Computed surface energy, mean nearest-neighbour distance and band gap for films with (111) faces

The surface energy, mean nearest-neighbour distance and band gap given here for 8 films with (111) faces are results of r2SCAN calculations run in GPAW 26.7.0.

<table>
<tr><th>crystal</th><th>crystal structure</th><th>film</th><th>surface energy (J/m²)</th><th>mean nearest-neighbour distance (Å)</th><th>band gap (eV)</th></tr>
<tr><td>Al(111)</td><td>fcc</td><td>9.3 Å</td><td>0.948</td><td>2.8156</td><td>0.000</td></tr>
<tr><td>Rh(111)</td><td>fcc</td><td>8.9 Å</td><td>2.192</td><td>2.6725</td><td>0.000</td></tr>
<tr><td>YIn3(111)</td><td>Cu3Au type</td><td>10.5 Å</td><td>0.746</td><td>3.1953</td><td>0.000</td></tr>
<tr><td>Ba(111)</td><td>fcc</td><td>3.6 Å</td><td>0.341</td><td>4.5759</td><td>0.000</td></tr>
<tr><td>Mg2Si(111)</td><td>antifluorite</td><td>7.3 Å</td><td>0.675</td><td>2.7059</td><td>1.007</td></tr>
<tr><td>K2S(111)</td><td>antifluorite</td><td>17.0 Å</td><td>0.203</td><td>3.1978</td><td>2.577</td></tr>
<tr><td>Cs2TeCl6(111)</td><td>Fm-3m</td><td>12.0 Å</td><td>0.075</td><td>2.7969</td><td>2.979</td></tr>
<tr><td>CdF2(111)</td><td>fluorite</td><td>6.2 Å</td><td>0.468</td><td>2.3295</td><td>4.015</td></tr>
</table>

Of all entries, Rh(111) has the highest surface energy (2.192 J/m²) and Cs2TeCl6(111) the lowest surface energy (0.075 J/m²). The surface energy tends to fall as the band gap rises across the table. Mg2Si(111) and Ba(111) are one exception to this tendency: Mg2Si(111) has the larger band gap (1.007 eV against 0.000 eV), yet its surface energy is higher (0.675 J/m² against 0.341 J/m²). The tendency likewise fails for CdF2(111) and K2S(111). With 4.015 eV, CdF2(111) exceeds K2S(111) (2.577 eV) in band gap, yet the surface energy of CdF2(111) (0.468 J/m²) is higher than that of K2S(111) (0.203 J/m²).